# Crystals of space group P-4m2 that contain phosphorus: band gaps

This entry collects the band gaps of 7 crystals of space group P-4m2 that contain phosphorus. The values are results of PBE calculations performed with FLEUR. These calculations start from structures that had been relaxed with PBEsol. The mean atomic mass is not a result of the calculations. It follows directly from the chemical formula.

| crystal | band gap (eV) | mean atomic mass (u) |
|---|---|---|
| In4Sb3P | 0.00 | 107 |
| In2SbP | 0.00 | 96 |
| In4SbAsP2 | 0.00 | 90 |
| Ga2SbP | 0.17 | 73 |
| Al2SbP | 0.62 | 52 |
| B2SbP | 0.55 | 44 |
| AlB3P4 | 0.42 | 23 |

Crystals with a higher mean atomic mass tend, on the whole, to have a smaller band gap. An exception is found in Al2SbP and AlB3P4. The mean atomic mass of Al2SbP is higher (52 u against 23 u), but its band gap, at 0.62 eV, is larger than that of AlB3P4, at 0.42 eV.